The values of shear modulus and bulk modulus in the table come from PBEsol+D3 calculations in SIESTA 5.4.2 on 6 crystals that contain germanium.

| crystal | shear modulus (GPa) | bulk modulus (GPa) |
|---|---|---|
| MgGeN2 (R-3m) | 159.17 | 191.33 |
| MgGa2GeN4 (Pmm2) | 82.15 | 159.90 |
| MgGeN2 (P3m1) | 65.54 | 132.24 |
| MgCdGe2P4 (I-4) | 32.83 | 74.75 |
| CsNaGeF6 (F-43m) | 15.96 | 36.00 |
| ZnGeBr6 (R3) | 12.74 | 22.17 |

The bulk modulus reaches its maximum for MgGeN2 (R-3m) (191.33 GPa) and its minimum for ZnGeBr6 (22.17 GPa). The order by shear modulus matches the order by bulk modulus without exception. The mean bulk modulus reaches 161.16 GPa among the 3 crystals that contain nitrogen and 44.31 GPa among the rest.